## Crystals of space group R-3m and their calculated Young's modulus, elastic constant C11 and elastic constant C44

The Young's modulus, elastic constant C11 and elastic constant C44 given below for 14 crystals of space group R-3m come from calculations with MACE-MPA-0 in MACE 0.3.16. The column of mean atomic masses is derived from the formulas, not from the calculations.

| crystal | Young's modulus (GPa) | C11 (GPa) | mean atomic mass (u) | C44 (GPa) |
|---|---|---|---|---|
| ZrTi4N5 | 375.30 | 442.70 | 35.27 | 172.5 |
| Sc3AlN4 | 361.76 | 426.38 | 27.23 | 138.7 |
| Ga3AlN4 | 307.42 | 420.96 | 36.52 | 102.8 |
| Zr2Hf2GeO10 | 236.39 | 354.06 | 51.47 | 165.2 |
| Y2ScGaN4 | 223.84 | 309.27 | 43.56 | 82.5 |
| NbMo | 198.84 | 285.72 | 94.43 | 8.6 |
| NiCu4 | 146.21 | 243.61 | 62.58 | 45.8 |
| YCuO2 | 102.08 | 172.43 | 46.11 | 20.7 |
| Mg6ZnS7 | 108.62 | 133.85 | 31.12 | 41.0 |
| Fe3Bi3S8 | 64.36 | 76.42 | 75.07 | 24.8 |
| Eu2TeO | 58.65 | 75.41 | 111.88 | 41.0 |
| Mg6Sb3As | 45.88 | 61.70 | 58.60 | 15.1 |
| KGdTe2 | 39.02 | 50.46 | 112.89 | 15.8 |
| CsIBr2 | 10.15 | 17.60 | 104.90 | 2.6 |

There is a general tendency for the elastic constant C11 to be higher where the Young's modulus is higher. Mg6ZnS7 and YCuO2 go against this tendency: with a Young's modulus of 108.62 GPa, Mg6ZnS7 exceeds YCuO2 (102.08 GPa) in this respect, yet its elastic constant C11, 133.85 GPa, is lower than that of YCuO2, 172.43 GPa. ZrTi4N5 stands out with the highest elastic constant C11, 442.70 GPa, whereas the lowest value, 17.60 GPa, is found for CsIBr2. The mean elastic constant C11 is 399.83 GPa among the 4 crystals that contain nitrogen and 147.13 GPa among those that do not.